## Table of crystals of space group P-3m1 with their maximum atomic spin moment, density of states near the Fermi level and degree of spin polarisation near the Fermi level

I calculated the maximum atomic spin moment, density of states near the Fermi level and degree of spin polarisation near the Fermi level for 8 crystals of space group P-3m1 with LDA, using FLEUR, and put the results in the table below. Structural relaxation was done separately, with PBEsol, before any of these values were calculated.

| crystal | max. spin moment of an atom (μB) | DOS within 0.2 eV of the Fermi level (states/eV per atom) | degree of spin polarisation (%) |
|---|---|---|---|
| Pr2SeO2 | 1.9 | 3.75 | 100.0 |
| Eu2O3 | 6.1 | 1.89 | 100.0 |
| Ni2Pd | 0.7 | 1.73 | 75.0 |
| FeCo2 | 1.9 | 1.58 | 15.3 |
| MnNiTe2 | 3.2 | 0.70 | 10.9 |
| CaMn2S3 | 4.1 | 0.63 | 36.4 |
| CaMn2Te3 | 4.0 | 0.60 | 8.9 |
| CaMn2Se3 | 4.2 | 0.51 | 27.2 |

Of all the crystals listed, Pr2SeO2 has the highest density of states near the Fermi level and CaMn2Se3 the lowest density of states near the Fermi level: 3.75 states/eV per atom and 0.51 states/eV per atom, respectively. Broadly, the crystals with a higher density of states near the Fermi level are the ones with a higher degree of spin polarisation near the Fermi level, though there are exceptions.

A case that breaks the pattern is FeCo2. Its density of states near the Fermi level is higher than that of CaMn2S3 (1.58 states/eV per atom vs. 0.63 states/eV per atom), and still its degree of spin polarisation near the Fermi level is lower, 15.3 % against 36.4 % for CaMn2S3. Taking the 4 crystals that contain manganese as one group, their mean density of states near the Fermi level is 0.61 states/eV per atom, while the other crystals average 2.24 states/eV per atom.